This table summarizes calculated values of mean nearest-neighbour distance and surface energy for 12 films that contain oxygen. Each value comes from rigid-ion Morse, as implemented in LAMMPS.

```
crystal	crystal structure	film	mean nearest-neighbour distance (Å)	surface energy (J/m²)
BaO(110)	rock salt	7.8 Å	2.70	1.00
Mg3Zn2O5(100)	C2/m	17.5 Å	2.03	2.78
MgO(001)	rock salt	8.5 Å	2.11	1.11
SrCoGe2O6(001)	C2/c	10.5 Å	1.82	1.19
SrCaO2(11-20)	P-6m2	8.5 Å	2.37	1.14
BaZnO2(10-10)	P3_121	17.0 Å	2.12	1.13
Mg2ZnO3(001)	Immm	13.6 Å	2.07	1.99
MgSiO3(100)	C2/m	10.3 Å	1.76	1.23
SiO2(110)	rutile	15.0 Å	1.74	1.89
SrZnO2(001)	Pnma	16.9 Å	2.09	1.15
AlCuO2(11-20)	P6_3/mmc	5.8 Å	1.79	1.34
SnO2(010)	Pbca	4.8 Å	1.94	2.21
```

The largest mean nearest-neighbour distance in the table belongs to BaO(110) (2.70 Å), and the smallest to SiO2(110) (1.74 Å). On the whole, the surface energy is lower where the mean nearest-neighbour distance is larger, although the trend is not strict.

Among the departures from this tendency is Mg3Zn2O5(100). Its mean nearest-neighbour distance of 2.03 Å exceeds the 1.76 Å of MgSiO3(100), whereas its surface energy (2.78 J/m²) is higher than the 1.23 J/m² found for MgSiO3(100). A second exception concerns Mg2ZnO3(001) and SrCoGe2O6(001). Although Mg2ZnO3(001) has the larger mean nearest-neighbour distance (2.07 Å against 1.82 Å), its surface energy is higher than that of SrCoGe2O6(001) (1.99 J/m² against 1.19 J/m²). Consider Mg2ZnO3(001) and SrZnO2(001): their mean nearest-neighbour distances nearly coincide (2.07 Å and 2.09 Å), whereas the surface energy is 1.99 J/m² for the former and 1.15 J/m² for the latter.